Calculated mean nearest-neighbour distance and density of crystals that contain indium

For 13 crystals that contain indium we calculated the mean nearest-neighbour distance and density with SevenNet-l3i5 in SevenNet 0.13.0. The values are set out in the following table. The mean atomic mass column comes from the formula alone and involves no calculation.

| crystal | structure | mean nearest-neighbour distance (Å) | density (g/cm³) | mean atomic mass (u) |
|---|---|---|---|---|
| In2PN | P3m1 | 2.29 | 5.53 | 68.66 |
| LaInSb | I4_1md | 3.08 | 6.47 | 125.16 |
| InTlSe2 | I4/mcm | 2.86 | 6.62 | 119.29 |
| AlIn2P2N | Imm2 | 2.28 | 4.60 | 55.43 |
| AlIn2Bi2P | I-4m2 | 2.73 | 5.84 | 117.59 |
| InAuPd3 | Cm | 2.80 | 12.19 | 126.21 |
| In2O3 | C2/m | 2.11 | 6.69 | 55.53 |
| In4AgPt | P4/mmm | 2.85 | 8.64 | 127.04 |
| In2Ni3S2 | R-3m | 2.33 | 6.77 | 67.12 |
| GaInO3 | R-3 | 2.01 | 6.65 | 46.51 |
| V2InC | P6_3/mmc | 2.26 | 7.05 | 57.18 |
| AlIn3Sb4 | Pm | 2.79 | 5.11 | 107.31 |
| Al3InP4 | Cm | 2.40 | 2.99 | 39.96 |

A higher mean atomic mass tends to go with a larger mean nearest-neighbour distance, although not in every case. V2InC and Al3InP4 are an exception: the mean atomic mass of V2InC is higher (57.18 u against 39.96 u), but its mean nearest-neighbour distance of 2.26 Å is smaller than that of Al3InP4 (2.40 Å).

Another departure from the trend is seen with InAuPd3 and InTlSe2. The mean atomic mass of InAuPd3 is higher than that of InTlSe2 (126.21 u against 119.29 u), but the mean nearest-neighbour distance of InAuPd3 is smaller, at 2.80 Å compared with 2.86 Å. LaInSb shows the largest mean nearest-neighbour distance in the table, at 3.08 Å, whilst GaInO3 shows the smallest, at 2.01 Å.